Table of band gap, mean nearest-neighbour distance and electron affinity, calculated with PBEsol in GPAW 26.7.0, covering 6 films with (110) faces.

```
crystal       crystal structure    film  band gap (eV)  mean nearest-neighbour distance (Å)  electron affinity (eV)
GeSe2(110)                I-42d   8.2 Å            1.5                                 2.30                   4.583
Zn2CdS3(110)             Cmc2_1  17.5 Å            2.0                                 2.33                   4.032
SnSeS(110)               I4_1md   5.3 Å            0.8                                 2.51                   4.718
CdSe(110)           zinc blende  17.2 Å            1.0                                 2.60                   4.692
CsCl(110)             rock salt   9.8 Å            4.3                                 3.33                   1.200
CsKSe(110)         half-Heusler  14.2 Å            1.7                                 3.37                   1.717
```

The largest band gap in the table is that of CsCl(110) (4.3 eV), the smallest that of SnSeS(110) (0.8 eV). Most crystals with a larger electron affinity have a smaller band gap, but the trend is not strict. The trend fails for Zn2CdS3(110) and CsKSe(110). Although the electron affinity of Zn2CdS3(110) is larger (4.032 eV, against 1.717 eV), its band gap is larger, at 2.0 eV against 1.7 eV.